**Shear modulus and elastic constant C13 for a set of crystals that contain tin**

This section collects shear modulus and elastic constant C13 for 14 crystals that contain tin. The values are results of rigid-ion Morse calculations carried out with LAMMPS 22 Jul 2025.

```
crystal         structure  shear modulus (GPa)  C13 (GPa)
Ba3SnO5            I4/mcm                 30.5         40
MgZn3Si2Sn2O12         R3                 67.9         66
MnZnSn2O6              R3                 61.5         75
MgTiZnSnO6             R3                 68.5         77
Mg2Zn2Ge3SnO12         R3                 79.2         87
Ba2ZrSnO6          P4/mmm                 97.8         90
Sr2ZrSnO6            P4/m                 95.0         90
CoSnO3                R32                 73.8         96
SrCaTiSnO6           P4mm                 96.2        102
Ba2TiSnO6          P4/mmm                 90.3        112
CoSnO3                R3c                 95.6        116
SnO2             P4_2/mnm                116.7        131
Zn4SiGeSn2O12          R3                101.9        135
SnSiO4            P-42_1m                121.9        161
```

At the upper end of the elastic constant C13 column stands SnSiO4 with 161 GPa. At the lower end stands Ba3SnO5 with 40 GPa. When the crystals are compared pairwise, the one with the higher elastic constant C13 mostly has the higher shear modulus too. Against this trend, Ba2TiSnO6 has a higher elastic constant C13 than Ba2ZrSnO6 (112 GPa versus 90 GPa), and still the shear modulus of Ba2TiSnO6 is lower: 90.3 GPa against 97.8 GPa. Among the entries, 3 contain silicon. Their mean elastic constant C13 is 121 GPa, compared with 92 GPa for the rest. It should be kept in mind that these calculations do not establish whether each crystal can actually be made. Some are known only as computed structures.